**Tin-doped crystals that contain gallium and their calculated substitution energy, change in volume per atom and distance to the site's neighbours**

The substitution energy, change in volume per atom and distance to the site's neighbours of 9 tin-doped crystals that contain gallium are listed in the table below. All values were calculated at the PET-MAD-S 1.6 level with UPET.

```
crystal,crystal structure,defect,substitution energy (eV),change in volume (%),mean distance to neighbours (Å)
GaIn2Sb2As,Pmn2_1,"Sn-doped, cell of 24 atoms",1.198,1.9,2.719
Al2Ga4PN5,P3m1,"Sn-doped, cell of 48 atoms",3.772,1.7,2.070
Al3Ga2,C2/m,"Sn-doped, cell of 40 atoms",0.611,1.6,2.962
Al3Ga2P5,Imm2,"Sn-doped, cell of 30 atoms",1.115,1.5,2.503
Al3GaAsP3,Pmm2,"Sn-doped, cell of 32 atoms",1.056,1.5,2.509
Sc2GaInO6,R3,"Sn-doped, cell of 40 atoms",1.187,1.5,2.080
GaAs,NiAs type,"Sn-doped, cell of 36 atoms",0.207,1.3,2.777
Al4Ga2P3N3,P3m1,"Sn-doped, cell of 48 atoms",2.682,1.0,2.545
Ga6In2Sb3As5,P3m1,"Sn-doped, cell of 48 atoms",0.717,-0.2,2.699
```

Of all entries, Sn-doped Al2Ga4PN5 shows the highest substitution energy (3.772 eV) and Sn-doped GaAs the lowest (0.207 eV). On the whole, crystals with a larger distance to the site's neighbours are found to have a lower substitution energy. A deviation is observed for Sn-doped GaIn2Sb2As compared with Sn-doped Al3GaAsP3. Its distance to the site's neighbours is larger (2.719 Å against 2.509 Å), but its substitution energy (1.198 eV) is higher than that of Sn-doped Al3GaAsP3 (1.056 eV). Nearly the same distance to the site's neighbours is calculated for Sn-doped Al2Ga4PN5 (2.070 Å) and Sn-doped Sc2GaInO6 (2.080 Å), while the values of the substitution energy, 3.772 eV and 1.187 eV, are clearly different.

All defects are neutral, and their energies refer to atoms exchanged with the pure elements.